### Crystals that contain tellurium: calculated mean nearest-neighbour distance, density and minimum direct gap

The entries of the following table give the mean nearest-neighbour distance, density and minimum direct gap of 12 crystals that contain tellurium, as computed with PBEsol in SIESTA.

| crystal | structure | mean nearest-neighbour distance (Å) | density (g/cm³) | minimum direct gap (eV) |
|---|---|---|---|---|
| NbCu3Te3Se | R3m | 2.5116 | 6.2 | 1.4 |
| MgCd3TeSe3 | P3m1 | 2.6452 | 5.1 | 0.7 |
| AlGaAg2Te4 | I-4 | 2.6664 | 5.7 | 0.7 |
| Zn2CdTe3 | P3m1 | 2.6792 | 5.7 | 0.9 |
| Cd3Te2Se | P3m1 | 2.7077 | 5.9 | 0.3 |
| Mg2ZnCdTe4 | Cm | 2.7082 | 4.8 | 1.6 |
| NaMg2AlTe4 | I-42m | 2.7235 | 3.7 | 2.2 |
| Cd5Te4S | R3m | 2.7269 | 5.7 | 0.3 |
| K2Cu2TeSe | P4mm | 2.8224 | 4.8 | 0.6 |
| Mg2TeSe | P-6m2 | 2.8426 | 4.5 | 1.4 |
| Pb4TeSe3 | Imm2 | 2.9800 | 6.8 | 0.9 |
| TlBiTe2 | R-3m | 3.2082 | 8.1 | 0.3 |

Of the crystals listed, TlBiTe2 has the largest mean nearest-neighbour distance (3.2082 Å), while the smallest mean nearest-neighbour distance belongs to NbCu3Te3Se (2.5116 Å). No clear relation between the minimum direct gap and the mean nearest-neighbour distance is apparent in this table.